This table reports calculated volume per atom and band gap for 9 crystals that contain hydrogen. The calculations were made with SCAN in GPAW 26.7.0. The mean atomic mass follows directly from the formula and does not depend on the calculations.

| crystal | structure | volume per atom (Å³) | band gap (eV) | mean atomic mass (u) |
|---|---|---|---|---|
| Cs2HBr | P4/mmm | 34.53 | 3.5 | 87 |
| BaGa2H2 | P-3m1 | 17.61 | 0.0 | 56 |
| CsCdH3 | cubic perovskite | 15.71 | 0.0 | 50 |
| CsKSnH6O6 | R3 | 11.62 | 4.3 | 26 |
| NaZnH3 | cubic perovskite | 9.50 | 0.0 | 18 |
| NaZn2CuH6 | Fm-3m | 8.90 | 0.0 | 22 |
| LiH | rock salt | 8.11 | 3.6 | 4 |
| VH | rock salt | 7.56 | 0.0 | 26 |
| TiH2 | fluorite | 7.08 | 0.0 | 17 |

A larger volume per atom usually goes together with a higher mean atomic mass in this table. NaZnH3 does not fit this tendency: its volume per atom is larger than that of VH (9.50 Å³ against 7.56 Å³), yet its mean atomic mass is lower (18 u against 26 u). The volume per atom ranges from 7.08 Å³ for TiH2 to 34.53 Å³ for Cs2HBr.